The table lists 8 crystals of space group Pmm2 that contain tin with their band gap, maximum zone-centre phonon frequency without LO shift and minimum optical phonon frequency. All values were calculated with LDA in VASP 6.6.1.

| crystal | band gap (eV) | max. phonon at Γ, no LO shift (cm⁻¹) | min. optical phonon at Γ (cm⁻¹) |
|---|---|---|---|
| SrCaTiSnO6 | 3.2 | 841.5 | -86.21 |
| SrTiSnPbO6 | 2.7 | 806.2 | -70.95 |
| Zr2SnPbO6 | 1.5 | 728.9 | -93.67 |
| Si3Ge4Sn | 0.2 | 404.0 | 55.91 |
| SiGeSn2 | 0.0 | 344.1 | 52.12 |
| NiAg5Sn2 | 0.0 | 186.9 | 46.86 |
| SnPbTeS | 0.0 | 173.8 | -33.18 |
| CdSnTeSe | 0.0 | 138.1 | 42.50 |

Split the table by whether the crystals contain oxygen. The 3 that do have a mean band gap of 2.5 eV. The others average 0.0 eV. In most cases, the crystal with the higher maximum zone-centre phonon frequency without LO shift also has the larger band gap. Some pairs break this pattern. In this table, a negative phonon frequency stands for an imaginary one. Such a mode indicates that the structure is unstable as given.